**Crystals of space group I-4 and their minimum direct gaps**

Calculations with GPAW 26.7.0 at the HSE06@PBE level have now been completed for 15 crystals of space group I-4, and the table gives their minimum direct gaps. Relaxation of the structures had been done with LDA before this step. The column of mean atomic masses follows from each formula and needs no calculation.

```
crystal    mean atomic mass (u)  minimum direct gap (eV)
Zr2SiGeO8                  34.3                    6.468
Si5GeN8                    23.2                    5.510
ZrSi5N8                    24.6                    4.926
ZnAlGaS4                   41.5                    4.053
SiGe5N8                    35.9                    4.046
Mg2SiSnN4                  31.4                    3.834
ZnAlInS4                   47.9                    3.402
HfGe5N8                    46.7                    2.965
Hf5SiN8                    73.8                    2.720
Zr5SiN8                    42.6                    2.552
Al5As4P                    46.6                    2.550
ZnAlBiS4                   61.4                    2.462
Ga5As4P                    67.9                    1.772
Ga4Sb2AsP                  78.5                    1.465
Ga4Sb2PN                   70.9                    1.073
```

As a rule, a larger minimum direct gap goes along with a lower mean atomic mass in this table. For ZnAlInS4 and Zr5SiN8, things go the other way: ZnAlInS4 leads in minimum direct gap with 3.402 eV against 2.552 eV, but its mean atomic mass is higher, at 47.9 u compared with 42.6 u. Another exception concerns Hf5SiN8 and ZnAlBiS4. With 2.720 eV against 2.462 eV, Hf5SiN8 has the larger minimum direct gap of the two, but its mean atomic mass (73.8 u) is higher than that of ZnAlBiS4 (61.4 u).